The table below gives the electron affinity, mean nearest-neighbour distance, ionisation energy and band gap of 10 sheets that contain bismuth, calculated with PBE in the unnamed plane-wave code.

| crystal | electron affinity (eV) | mean nearest-neighbour distance (Å) | ionisation energy (eV) | band gap (eV) |
|---|---|---|---|---|
| Bi2Te2O | 4.51 | 2.75 | 5.041 | 0.53 |
| CaBiS2F | 4.23 | 2.53 | 5.145 | 0.92 |
| Bi4Te3O3 | 4.65 | 2.57 | 5.152 | 0.50 |
| Bi2S2O | 4.16 | 2.52 | 5.175 | 1.01 |
| Bi2Se2O | 4.27 | 2.61 | 5.300 | 1.04 |
| Bi2Sb2Te2SeS3 | 4.94 | 2.80 | 5.361 | 0.42 |
| Bi2Sb2Te3SeS2 | 4.75 | 2.84 | 5.385 | 0.64 |
| BiSbSe3 | 5.05 | 2.86 | 5.631 | 0.59 |
| Nb2InBiSe4S4 | 5.27 | 2.51 | 5.692 | 0.42 |
| Bi4Te3S3 | 4.85 | 2.89 | 5.773 | 0.92 |

Of all the crystals listed, Bi4Te3S3 has the highest ionisation energy (5.773 eV) and Bi2Te2O the lowest (5.041 eV). As a rule, the crystals with a higher ionisation energy also have a larger electron affinity, though the rule is not strict.

The tendency does not hold everywhere. Take Bi2S2O and Bi2Te2O: Bi2S2O has the higher ionisation energy, 5.175 eV against 5.041 eV, but its electron affinity of 4.16 eV is smaller than the 4.51 eV of Bi2Te2O. Look also at Bi2Se2O and Bi4Te3O3. The ionisation energy is higher for Bi2Se2O, with 5.300 eV against 5.152 eV for Bi4Te3O3. The electron affinity of Bi2Se2O, however, is smaller: 4.27 eV for Bi2Se2O against 4.65 eV for Bi4Te3O3.